Table of formation energy, band gap and volume per atom for crystals that contain lithium

This table covers 9 crystals that contain lithium. The formation energy, band gap and volume per atom shown for each were calculated with PBE, with CP2K 2026.2 as the code.

| crystal | formation energy (eV/atom) | band gap (eV) | volume per atom (Å³) |
|---|---|---|---|
| LiTaO3 (Pnma) | −2.68 | 2.53 | 10.74 |
| Li2HfMoO6 (C2) | −2.47 | 2.65 | 12.57 |
| LiTaGeO5 (C2/c) | −2.33 | 3.80 | 12.81 |
| LiNbCl3 (P6_3/mmc) | −1.14 | 0.00 | 28.96 |
| Li9BiSb2 (Immm) | −0.59 | 0.45 | 18.41 |
| Li2Cu2WS4 (I-42m) | −0.45 | 0.00 | 18.35 |
| Li18Ga5Si3 (P3m1) | −0.24 | 0.00 | 15.87 |
| LiPd7 (Fm-3m) | −0.15 | 0.00 | 15.12 |
| Li4Hf2TaV (Pmm2) | 0.41 | 0.00 | 18.55 |

The volume per atom is largest for LiNbCl3 (28.96 Å³) and smallest for LiTaO3 (10.74 Å³). Broadly speaking, the crystals whose band gap is larger are the ones whose volume per atom is smaller.

For Li9BiSb2 against LiPd7 it works the other way: the larger band gap belongs to Li9BiSb2 (0.45 eV against 0.00 eV), but the volume per atom of Li9BiSb2 is larger (18.41 Å³ against 15.12 Å³). LiTaGeO5 is another exception: its band gap is larger than that of LiTaO3 (3.80 eV against 2.53 eV), yet its volume per atom is larger (12.81 Å³ against 10.74 Å³). On average, the volume per atom is 12.04 Å³ for the 3 crystals that contain oxygen and 19.21 Å³ for all others. PBE typically underestimates band gaps relative to measured values. One limit to keep in mind: calculations of this kind do not show whether a crystal can be made, and some of these exist only on paper.